## How crystals of three elements compare in minimum direct gap, density and minimum optical phonon frequency

Each of the 7 crystals of three elements in this table comes with its minimum direct gap, density and minimum optical phonon frequency, as calculated with PBE in VASP 6.6.1.

| crystal | structure | minimum direct gap (eV) | density (g/cm³) | min. optical phonon at Γ (cm⁻¹) |
|---|---|---|---|---|
| Hf2SN2 | P-3m1 | 1.954 | 9.7 | 117.2 |
| BaTiO3 | R-3 | 3.550 | 5.2 | 105.7 |
| Ca3BiN | Pm-3m | 0.388 | 4.8 | 95.6 |
| Sr2SeO | R-3m | 2.231 | 4.7 | 91.3 |
| CsGaF4 | I-4m2 | 5.545 | 3.6 | −28.8 |
| Mg2ZnS3 | P3m1 | 2.534 | 2.6 | 66.3 |
| K5LiSe3 | P-62m | 1.403 | 2.2 | 28.5 |

Of all the crystals here, Hf2SN2 has the highest density (9.7 g/cm³) and K5LiSe3 the lowest (2.2 g/cm³). The minimum optical phonon frequency generally follows the density. Crystals with a higher density mostly show a higher minimum optical phonon frequency, even if not all of them do. Not every crystal fits. CsGaF4 has a density of 3.6 g/cm³ and Mg2ZnS3 one of 2.6 g/cm³, so the density of CsGaF4 is higher. Yet the minimum optical phonon frequency of CsGaF4 is lower: −28.8 cm⁻¹ against 66.3 cm⁻¹. Some entries in this phonon table carry a minus sign. These are imaginary frequencies, written as negative values, and they tell us that the structure is not stable in this form.